**Young's modulus and elastic constant C11 for a set of crystals that contain silicon**

Below are the Young's modulus and elastic constant C11 of 10 crystals that contain silicon. All values come from calculations with PET-OMAD-S+D3(BJ) in UPET.

| crystal | structure | Young's modulus (GPa) | C11 (GPa) |
|---|---|---|---|
| HfSiC2 | R3m | 145 | 294.3 |
| Mg2SiSe4 | spinel | 91 | 108.8 |
| LiAlSi2N4 | I-4 | 291 | 292.2 |
| NaAlSi2N4 | I-4 | 203 | 316.4 |
| TiSi3C4 | P3m1 | 280 | 402.7 |
| SiGe5N8 | R-3m | 462 | 554.8 |
| Hf3Si3N8 | P-6 | 117 | 172.9 |
| SiSnC2 | P3m1 | 268 | 322.6 |
| AlAgSi2N4 | I-4 | 247 | 301.1 |
| Ti3Si3N8 | P-6 | 131 | 226.5 |

Crystals with a higher Young's modulus tend to have a higher elastic constant C11 as well, though not without exception. The trend does not hold for LiAlSi2N4 and NaAlSi2N4. Although LiAlSi2N4 has the higher Young's modulus, 291 GPa compared with 203 GPa, its elastic constant C11 of 292.2 GPa is lower than that of NaAlSi2N4, 316.4 GPa. The elastic constant C11 ranges from 108.8 GPa for Mg2SiSe4 to 554.8 GPa for SiGe5N8.